Band gap and ionisation energy computed for films that contain oxygen

The unnamed code was used to calculate the band gap and ionisation energy of 9 films that contain oxygen with r2SCAN+D3(BJ)-ATM, and the results were entered in the table. Structural relaxation had been carried out earlier with a different method, r2SCAN.

| crystal | crystal structure | film | band gap (eV) | ionisation energy (eV) |
|---|---|---|---|---|
| ZrHf3O8(100) | Cmmm | 6.8 Å | 4.561 | 7.74 |
| TiO2(11-20) | P6_222 | 6.7 Å | 3.162 | 7.16 |
| KNa2AsO4(100) | I-42m | 14.3 Å | 3.902 | 6.55 |
| LiNbO3(001) | C2/c | 14.7 Å | 3.187 | 6.46 |
| LaYO3(10-10) | R32 | 3.5 Å | 3.663 | 5.11 |
| MgZn4O5(110) | I4/mmm | 6.4 Å | 1.659 | 5.07 |
| AlInCu2O4(10-10) | P-3m1 | 8.0 Å | 0.653 | 4.82 |
| ScIn2Cu3O6(010) | C2/m | 9.8 Å | 0.864 | 4.36 |
| LiNbO2(11-20) | P6_3/mmc | 5.7 Å | 0.204 | 2.78 |

The table showed a tendency for crystals of larger band gap to have a higher ionisation energy. The tendency did not hold for LaYO3(10-10) and TiO2(11-20). With a larger band gap (3.663 eV against 3.162 eV), LaYO3(10-10) nevertheless had the lower ionisation energy of the two (5.11 eV against 7.16 eV).